### Volume per atom, formation energy and band gap of crystals that contain zinc

For 6 crystals that contain zinc, volume per atom, formation energy and band gap were computed using LDA in CP2K 2026.2, and the results are collected below.

| crystal | structure | volume per atom (Å³) | formation energy (eV/atom) | band gap (eV) |
|---|---|---|---|---|
| ZnHg3Te2SeS | Cm | 28.21 | −0.258 | 0.0 |
| ZnCdO2 | Cmmm | 14.16 | −1.318 | 0.0 |
| ZnSnN2 | R3m | 13.09 | −0.152 | 0.0 |
| ZnSnTe2 | P-4m2 | 34.26 | −0.075 | 0.0 |
| Zn2Sn3O8 | C2/m | 11.97 | −1.696 | 1.5 |
| MgZn3Si2Ge2N8 | P1 | 10.60 | −0.947 | 3.2 |

Broadly, where the band gap is larger, the volume per atom is smaller.